# Point defects in crystals that contain zirconium with their computed maximum shift of a host atom, density of states near the Fermi level and outward shift of the neighbours

We calculated the maximum shift of a host atom, density of states near the Fermi level and outward shift of the neighbours for 19 point defects in crystals that contain zirconium using PBEsol in VASP, and the results are gathered in the table.

\begin{tabular}{lrrrrr}
\hline
crystal & crystal structure & defect & max. shift of a host atom (Å) & DOS within 0.4 eV of the Fermi level (states/eV per atom) & mean outward shift of neighbours (Å) \\
\hline
ZrTi3C3N & R3m & Ti vacancy (site 3 of 3), cell of 31 atoms & 0.10 & 0.22 & 0.08 \\
ZrZn4As2P2 & P4/mmm & P-on-Zn antisite, cell of 36 atoms & 1.86 & 0.22 & 0.02 \\
Zr3HfC4 & P4/mmm & Zr vacancy (site 2 of 2), cell of 31 atoms & 0.09 & 0.25 & 0.09 \\
ZrTaC2 & R-3m & Zr-on-Ta antisite, cell of 28 atoms & 0.05 & 0.27 & 0.05 \\
Zr2Hf2MoC5 & R-3m & Hf vacancy, cell of 29 atoms & 0.24 & 0.29 & 0.07 \\
Zr3Hf3CN5 & P2/m & N vacancy (site 3 of 3), cell of 23 atoms & 0.05 & 0.30 & 0.04 \\
ZrHf3N4 & P4/mmm & N vacancy (next to 2 Hf and 4 Zr), cell of 31 atoms & 0.06 & 0.30 & 0.03 \\
ZrHfTi2N4 & Pmm2 & Hf vacancy, cell of 31 atoms & 0.09 & 0.31 & 0.08 \\
ZrPt4MoSi6 & Pm & Pt vacancy (site 1 of 4), cell of 23 atoms & 0.12 & 0.32 & -0.01 \\
ZrN & rock salt & Zr vacancy, cell of 31 atoms & 0.06 & 0.32 & 0.06 \\
Zr2HfNb3N6 & Amm2 & Hf-on-Nb antisite (site 1 of 3), cell of 24 atoms & 0.02 & 0.32 & 0.02 \\
ZrNb2CN2 & I4/mmm & Nb vacancy, cell of 29 atoms & 0.18 & 0.34 & 0.08 \\
Zr2HfN3 & Cmcm & N vacancy (next to 2 Hf and 4 Zr), cell of 23 atoms & 0.07 & 0.34 & 0.05 \\
ZrWN2 & P-6m2 & W vacancy, cell of 31 atoms & 0.43 & 0.39 & 0.25 \\
ZrTi3N4 & Pm-3m & Zr vacancy, cell of 31 atoms & 0.11 & 0.40 & -0.03 \\
Zr2HfAlC4 & Pmmm & Al-on-Hf antisite, cell of 32 atoms & 0.03 & 0.41 & -0.01 \\
ZrTiPTe2 & – & Te vacancy (next to 3 Ti), sheet, cell of 34 atoms & 0.19 & 0.48 & 0.18 \\
Zr2Ga & I4/mcm & Zr-on-Ga antisite, cell of 24 atoms & 0.06 & 0.92 & 0.05 \\
Zr2Al & P6\_3/mmc & Al vacancy, cell of 35 atoms & 0.35 & 1.01 & -0.04 \\
\hline
\end{tabular}

In this table the outward shift of the neighbours and the maximum shift of a host atom show no clear relation to each other. The largest maximum shift of a host atom in the table belongs to the P-on-Zn antisite in ZrZn4As2P2, at 1.86 Å. At the other end, the Hf-on-Nb antisite in Zr2HfNb3N6 has the smallest maximum shift of a host atom, at 0.02 Å.